### Computed density of states near the Fermi level, work function and surface energy for films that contain phosphorus

Using r2SCAN as implemented in VASP 6.6.1, we computed the density of states near the Fermi level, work function and surface energy of 18 films that contain phosphorus. The table below summarizes these values.

<table>
<tr><th>crystal</th><th>crystal structure</th><th>film</th><th>DOS within 0.2 eV of the Fermi level (states/eV per atom)</th><th>work function (eV)</th><th>surface energy (J/m²)</th></tr>
<tr><td>Cu2PS4(101)</td><td>I-42m</td><td>13.8 Å</td><td>0.9</td><td>5.9</td><td>0.3</td></tr>
<tr><td>GaP(001)</td><td>rock salt</td><td>10.2 Å</td><td>0.5</td><td>4.8</td><td>0.4</td></tr>
<tr><td>SrZrPI(11-20)</td><td>R3m</td><td>6.0 Å</td><td>0.6</td><td>2.4</td><td>0.6</td></tr>
<tr><td>MoAsP(010)</td><td>Cmc2_1</td><td>17.2 Å</td><td>0.3</td><td>4.8</td><td>1.1</td></tr>
<tr><td>LaIrP(110)</td><td>I4_1md</td><td>4.4 Å</td><td>0.6</td><td>2.8</td><td>1.1</td></tr>
<tr><td>Sc2BiP(11-20)</td><td>P6_3/mmc</td><td>9.4 Å</td><td>0.5</td><td>4.2</td><td>1.2</td></tr>
<tr><td>ThNi2P2(100)</td><td>P4/nmm</td><td>8.1 Å</td><td>0.4</td><td>4.0</td><td>1.2</td></tr>
<tr><td>CrP2(100)</td><td>C2/m</td><td>7.1 Å</td><td>0.5</td><td>4.7</td><td>1.5</td></tr>
<tr><td>HfP(11-20)</td><td>P6_3/mmc</td><td>7.3 Å</td><td>0.5</td><td>4.0</td><td>1.8</td></tr>
<tr><td>GaNi7P2(100)</td><td>I4/mmm</td><td>3.6 Å</td><td>0.8</td><td>4.8</td><td>1.9</td></tr>
<tr><td>WP2(010)</td><td>C2/m</td><td>9.4 Å</td><td>0.4</td><td>4.9</td><td>1.9</td></tr>
<tr><td>NbAsP(100)</td><td>C2/m</td><td>15.8 Å</td><td>0.2</td><td>3.7</td><td>2.2</td></tr>
<tr><td>WP(001)</td><td>Pnma</td><td>12.5 Å</td><td>0.5</td><td>4.9</td><td>2.3</td></tr>
<tr><td>MoP(11-20)</td><td>WC type</td><td>4.8 Å</td><td>0.3</td><td>4.8</td><td>2.3</td></tr>
<tr><td>NbP(11-20)</td><td>WC type</td><td>8.2 Å</td><td>0.5</td><td>4.0</td><td>2.5</td></tr>
<tr><td>Nb4As3P(010)</td><td>Cm</td><td>5.1 Å</td><td>0.7</td><td>4.5</td><td>2.5</td></tr>
<tr><td>Nb2PC(11-20)</td><td>P6_3/mmc</td><td>8.2 Å</td><td>0.6</td><td>4.1</td><td>2.6</td></tr>
<tr><td>Nb2AsP(010)</td><td>Imm2</td><td>15.3 Å</td><td>0.4</td><td>4.6</td><td>2.6</td></tr>
</table>

Of all the entries, Cu2PS4(101) reaches the largest work function, 5.9 eV, whereas SrZrPI(11-20) shows the smallest, 2.4 eV. Sorting the crystals by work function brings no visible order to their surface energy.